**Films that contain vanadium compared by surface energy, work function and maximum atomic spin moment**

Below are the surface energy, work function and maximum atomic spin moment of 7 films that contain vanadium, all calculated in CP2K 2026.2 at the PBEsol level.

\begin{tabular}{lrrrrr}
\hline
crystal & crystal structure & film & surface energy (J/m²) & work function (eV) & max. spin moment of an atom (μB) \\
\hline
V2C(11-20) & CdI2 type & 7.2 Å & 3.74 & 3.848 & 0.81 \\
TaVN(100) & P4/nmm & 6.1 Å & 3.36 & 3.993 & 1.11 \\
NbVN2(100) & Imm2 & 7.1 Å & 3.21 & 4.086 & 1.61 \\
VW2Si6(010) & Immm & 3.9 Å & 2.60 & 4.489 & 1.10 \\
VSi2(0001) & P6\_422 & 8.4 Å & 2.38 & 4.348 & 1.29 \\
VO2(001) & rutile & 5.6 Å & 1.25 & 4.963 & 1.24 \\
NbVO4(100) & P-42\_1m & 4.7 Å & 1.09 & 5.151 & 1.92 \\
\hline
\end{tabular}

In most pairs of crystals, the one with the larger work function has the lower surface energy. Compare VW2Si6(010) and VSi2(0001): the work function is 4.489 eV against 4.348 eV, so larger for VW2Si6(010), but the surface energy of VW2Si6(010), 2.60 J/m², is higher than the 2.38 J/m² of VSi2(0001).